Computed mean nearest-neighbour distance, formation energy and density for a set of crystals of space group C2/m

CP2K 2026.2 calculations at the PBE level supplied the mean nearest-neighbour distance, formation energy and density of the 11 crystals of space group C2/m collected here. Mean atomic masses are fixed by the formula alone and are not outputs of the calculations.

| crystal | mean atomic mass (u) | mean nearest-neighbour distance (Å) | formation energy (eV/atom) | density (g/cm³) |
|---|---|---|---|---|
| Ti5C2N3 | 31 | 2.120 | −1.48 | 5.176 |
| In2Si2O7 | 36 | 1.735 | −2.15 | 4.804 |
| CoNi4Si10 | 38 | 2.331 | −0.35 | 4.800 |
| ZnSnO3 | 46 | 1.993 | −1.43 | 5.948 |
| TaNb3V2C6 | 53 | 2.156 | −0.55 | 8.253 |
| TiIr3O8 | 63 | 1.977 | −1.34 | 9.595 |
| Ge8Se5S3 | 67 | 2.773 | −0.24 | 5.091 |
| ZrHf2SnS8 | 69 | 2.565 | −1.26 | 4.779 |
| Fe2PdPt | 103 | 2.689 | −0.09 | 12.119 |
| SiGePb2 | 129 | 2.642 | 0.26 | 7.195 |
| IrTe2 | 149 | 2.679 | −0.18 | 9.786 |

No other crystal in the table reaches the mean nearest-neighbour distance of Ge8Se5S3, 2.773 Å, and none falls below that of In2Si2O7, 1.735 Å. Where the mean nearest-neighbour distance is larger, the formation energy is usually higher too. One pair that goes against it is Ge8Se5S3 and SiGePb2. Although Ge8Se5S3 has the larger mean nearest-neighbour distance, 2.773 Å compared with 2.642 Å, its formation energy of −0.24 eV/atom is lower than the 0.26 eV/atom of SiGePb2.